Calculated density, Young's modulus, volume per atom and bulk modulus of 8 crystals of space group Pmm2 (PBE, VASP 6.6.1).

```
crystal      density (g/cm³)  Young's modulus (GPa)  volume per atom (Å³)  bulk modulus (GPa)
AlGaInN3               5.557                  220.9                12.628               159.1
Al5GaAs3P3             3.260                  109.7                22.170                73.8
GaBSbAs                5.458                  119.1                21.085                72.7
Al2In2AsP3             3.885                   92.4                24.116                67.0
Al2In2As3P             4.378                   84.4                25.573                60.6
Cd4TeSe2S              5.259                   40.4                30.285                43.9
GaIn3Sb3P              5.223                   56.7                32.209                42.4
Mg2Zn2Te3Se            4.408                   44.9                30.190                40.6
```

These entries show no clear dependence of the Young's modulus on the density. The mean density is 4.186 g/cm³ among the 4 crystals that contain phosphorus and 5.171 g/cm³ among the others.